Band gap, linear thermal expansion coefficient at 300 K, maximum zone-centre phonon frequency without LO shift and elastic constant C13 of crystals that contain gallium

For 11 crystals that contain gallium, the band gap, linear thermal expansion coefficient at 300 K, maximum zone-centre phonon frequency without LO shift and elastic constant C13 were calculated with PBEsol in VASP and are given in the table.

| crystal | band gap (eV) | linear thermal expansion at 300 K (×10⁻⁶/K) | max. phonon at Γ, no LO shift (cm⁻¹) | C13 (GPa) |
|---|---|---|---|---|
| Al2GaP3 (P3m1) | 1.426 | 3.3 | 441.1 | 44.68 |
| GaAlAs2 (I-42d) | 1.174 | 4.5 | 357.7 | 52.07 |
| GaIn2P3 (I-4m2) | 0.764 | 4.7 | 341.4 | 55.22 |
| Ga2InP3 (I-4m2) | 1.149 | 4.9 | 356.9 | 57.83 |
| AlGa2InAs4 (I-42m) | 0.470 | 5.0 | 362.3 | 49.20 |
| Ga2InAs2P (I-4m2) | 0.358 | 5.6 | 333.6 | 50.73 |
| Ga2SbAs (P3m1) | 0.000 | 6.2 | 249.5 | 26.05 |
| GaSb (R-3m) | 0.000 | 7.1 | 241.1 | 26.35 |
| Ga2HgSe4 (I-4) | 0.916 | 9.6 | 254.3 | 30.57 |
| CaGaGeH (P3m1) | 0.286 | 15.8 | 1187.5 | 22.41 |
| CaGaSnH (P3m1) | 0.211 | 17.1 | 1257.6 | 21.25 |

Most crystals with a higher elastic constant C13 show a smaller linear thermal expansion coefficient at 300 K. Ga2InP3 has a higher elastic constant C13 than Al2GaP3, 57.83 GPa against 44.68 GPa. Its linear thermal expansion coefficient at 300 K is nevertheless larger, 4.9 ×10⁻⁶/K against 3.3 ×10⁻⁶/K. The highest elastic constant C13 in the table belongs to Ga2InP3, at 57.83 GPa, and the lowest to CaGaSnH, at 21.25 GPa.

PBEsol usually gives band gaps that are smaller than the measured values.